Elemental crystals compared by density of states near the Fermi level and Fermi velocity

What follows is a table of 6 elemental crystals. For each, the density of states near the Fermi level and Fermi velocity come from calculations with PW91, carried out in VASP. The atomic positions and cell shapes come from an earlier relaxation with PBEsol, a different method from the one used for the values themselves.

| crystal | DOS within 0.2 eV of the Fermi level (states/eV per atom) | mean Fermi velocity (×10⁵ m/s) |
|---|---|---|
| Cd (fcc) | 0.35 | 15.042 |
| In (bcc) | 0.47 | 15.018 |
| Zn (hcp) | 0.19 | 14.630 |
| W (bcc) | 0.45 | 8.357 |
| Ru (hcp) | 0.81 | 6.564 |
| Nb (bcc) | 1.48 | 5.730 |

Crystals with a higher density of states near the Fermi level tend to have a lower Fermi velocity. The tendency does not hold everywhere. Compared with Zn, Cd has a higher density of states near the Fermi level (0.35 states/eV per atom against 0.19 states/eV per atom) but a higher Fermi velocity (15.042 ×10⁵ m/s against 14.630 ×10⁵ m/s). No crystal here exceeds Cd in Fermi velocity, which reaches 15.042 ×10⁵ m/s, and none falls below Nb, at 5.730 ×10⁵ m/s.